We calculated the shear modulus and maximum zone-centre phonon frequency without LO shift of 12 crystals of three elements. The method was PET-OMat-S, and the program was UPET. The results fill the table below.

```
crystal    structure  shear modulus (GPa)  max. phonon at Γ, no LO shift (cm⁻¹)
In2SbP          C222                   22                                 179.5
ZrFe2Sn2      I4/mmm                   32                                 225.2
CoAgAs4       P2_1/c                   43                                 270.5
TiAlAs          Fdd2                   73                                 359.6
LuCo3P2       P6/mmm                   87                                 392.4
ZrTa3Si4        Pmmm                   68                                 410.3
ZrRuC          P-62m                  132                                 420.1
GeSn2C    I2_12_12_1                   39                                 504.6
MgCoO2           R3m                   43                                 599.7
HfCrN2         P-6m2                  154                                 605.8
Fe3GeC         Pm-3m                  113                                 676.6
HfV5N6         P-6m2                  155                                 682.9
```

At the top for maximum zone-centre phonon frequency without LO shift stands HfV5N6, with 682.9 cm⁻¹. At the bottom stands In2SbP, with 179.5 cm⁻¹. Sort the crystals by shear modulus, and the maximum zone-centre phonon frequency without LO shift mostly climbs along with it. TiAlAs and GeSn2C go against the trend. The shear modulus is 73 GPa for TiAlAs and 39 GPa for GeSn2C. But the maximum zone-centre phonon frequency without LO shift is 359.6 cm⁻¹ for TiAlAs and 504.6 cm⁻¹ for GeSn2C, so it is lower for TiAlAs.